### Table of density of states near the Fermi level and mean nearest-neighbour distance for crystals of three elements

Below are density of states near the Fermi level and mean nearest-neighbour distance of 18 crystals of three elements. All values were calculated with LDA in Quantum ESPRESSO 7.5.

\begin{tabular}{lrrr}
\hline
crystal & structure & DOS within 0.2 eV of the Fermi level (states/eV per atom) & mean nearest-neighbour distance (Å) \\
\hline
Cd3TeSe2 & P-3m1 & 0.3 & 2.812 \\
TiTaGe2 & Pmmm & 0.7 & 2.729 \\
NbWMo & Fmm2 & 0.5 & 2.696 \\
LiAg2Ge & Heusler & 0.2 & 2.693 \\
Ti3AlCu2 & P4/mmm & 1.0 & 2.653 \\
TaNbSi & P3m1 & 0.5 & 2.522 \\
TaCo2Cu & P4/mmm & 0.2 & 2.498 \\
TiVSi4 & Amm2 & 0.5 & 2.445 \\
CoNi2Cu & Cmmm & 1.2 & 2.427 \\
GaNi6Si & P4/mmm & 0.9 & 2.418 \\
NiPdSi & half-Heusler & 0.6 & 2.374 \\
HfNi2Si2 & I4/mmm & 0.5 & 2.345 \\
TaSF2 & P4/mmm & 0.4 & 2.082 \\
Ca2Ti2O5 & P4/mmm & 0.4 & 2.060 \\
Ti3NbC4 & P-43m & 0.4 & 2.024 \\
Si5Ge2C3 & Imm2 & 0.2 & 2.008 \\
CdCuO2 & P3m1 & 0.7 & 1.976 \\
WSi3C4 & P3m1 & 0.2 & 1.890 \\
\hline
\end{tabular}

The mean nearest-neighbour distance of Cd3TeSe2, 2.812 Å, is the largest in the table. That of WSi3C4, 1.890 Å, is the smallest. In this set, density of states near the Fermi level does not follow mean nearest-neighbour distance in any clear way.